### Calculated maximum atomic spin moment and maximum gap near the Fermi level for point defects in crystals that contain bromine

We run PBE calculations in GPAW 26.7.0 on 19 point defects in crystals that contain bromine and collect their maximum atomic spin moment and maximum gap near the Fermi level in the table below.

| crystal | crystal structure | defect | max. spin moment of an atom (μB) | max. gap near the Fermi level (eV) |
|---|---|---|---|---|
| MnBr2 | – | 8.33% Li, sheet | 4.3 | 1.8 |
| Li3BrCl2 | P3m1 | S-doped, cell of 48 atoms | 0.4 | 4.2 |
| Na2BrF | P4/mmm | S-doped, cell of 32 atoms | 0.4 | 3.9 |
| CsK3Br4 | Im-3m | 25% Se | 0.3 | 2.7 |
| Na4Br3Cl | Pm-3m | 8.33% Te | 0.3 | 2.8 |
| PbBr2 | – | 25% Sb, sheet | 0.3 | 1.2 |
| NaLiBrCl | R3m | Te-doped, −1.5% biaxial strain in the (0001) plane, cell of 28 atoms | 0.3 | 3.1 |
| BeBr2 | P3_121 | Br interstitial, cell of 28 atoms | 0.3 | 3.5 |
| K2IBr | P4/mmm | Te-doped, cell of 32 atoms | 0.3 | 2.4 |
| CsBr | I4/mmm | Br interstitial, −1.5% biaxial strain in the (001) plane, cell of 33 atoms | 0.3 | 3.7 |
| Na6BrCl5 | Cmmm | Cd-doped, cell of 24 atoms | 0.2 | 2.8 |
| Pb2BrClF2 | P4mm | O-doped, cell of 24 atoms | 0.2 | 2.8 |
| Li2BrCl | P4/mmm | Pb-doped, cell of 32 atoms | 0.2 | 3.1 |
| InBr | Cmcm | Cd-doped, cell of 24 atoms | 0.2 | 0.4 |
| MoSBr | F-43m | Br-on-Mo antisite, cell of 24 atoms | 0.1 | 0.4 |
| CsPb2Br5 | I4/mcm | Ba-doped, cell of 32 atoms | 0.1 | 3.0 |
| SrBr2 | Pnma | Br vacancy (3-fold site), cell of 23 atoms | 0.0 | 3.4 |
| BaBrCl | P4/nmm | Br vacancy, cell of 23 atoms | 0.0 | 3.6 |
| LiBr | I4/mmm | Br vacancy, +2% biaxial strain in the (001) plane, cell of 31 atoms | 0.0 | 3.4 |

Sorting by maximum gap near the Fermi level doesn't sort the crystals by maximum atomic spin moment in any clear way.